**Crystals of two elements and their Poisson's ratio and formation energy**

We consider 13 crystals of two elements. Their Poisson's ratio and formation energy were calculated with the unnamed plane-wave code at the PBE level and are listed below.

```
crystal    structure  Poisson's ratio  formation energy (eV/atom)
SiGe       NiAs type             0.33                        0.35
ZrSi2           Cmcm             0.20                       -0.67
V2W      cubic Laves             0.32                       -0.05
ZrAl3         I4/mmm             0.18                       -0.49
SiC      zinc blende             0.16                       -0.27
CoAu          P4/mmm             0.35                        0.27
Ga2S3           R-3c             0.36                       -0.50
NiSi            Pmmn             0.33                       -0.45
Ga6As           R-3m             0.24                        0.01
BaCa5           C2/m             0.29                        0.02
InSb            Cmcm             0.29                       -0.01
Ti3Au     Cu3Au type             0.42                       -0.25
GeSn     zinc blende             0.24                        0.03
```

The highest formation energy is found for SiGe and the lowest for ZrSi2. For this set, the Poisson's ratio and the formation energy appear to be unrelated.